## Table of density and lattice parameter a for crystals of space group P-43m that contain tellurium

Calculated values (r2SCAN, GPAW 26.7.0) of the density and lattice parameter a for 11 crystals of space group P-43m that contain tellurium follow.

```
crystal	density (g/cm³)	a (Å)
Hg4Te3Se	7.694	6.4858
ZnHg3Te4	7.275	6.4536
Hg3PbTe4	7.088	6.7614
TaCu3Te4	6.908	5.9628
MgHg3Te4	6.721	6.5483
Zn4Te3Se	5.596	5.9874
Zn4TeSe3	5.419	5.7672
Mn3ZnTe4	4.929	6.2954
Mg3ZnTe4	4.158	6.3747
SrLi3InTe4	3.988	6.7351
SrLi3AlTe4	3.773	6.5747
```

Here lattice parameter a and density vary without a clear connection. Density ranges from 3.773 g/cm³ for SrLi3AlTe4 to 7.694 g/cm³ for Hg4Te3Se.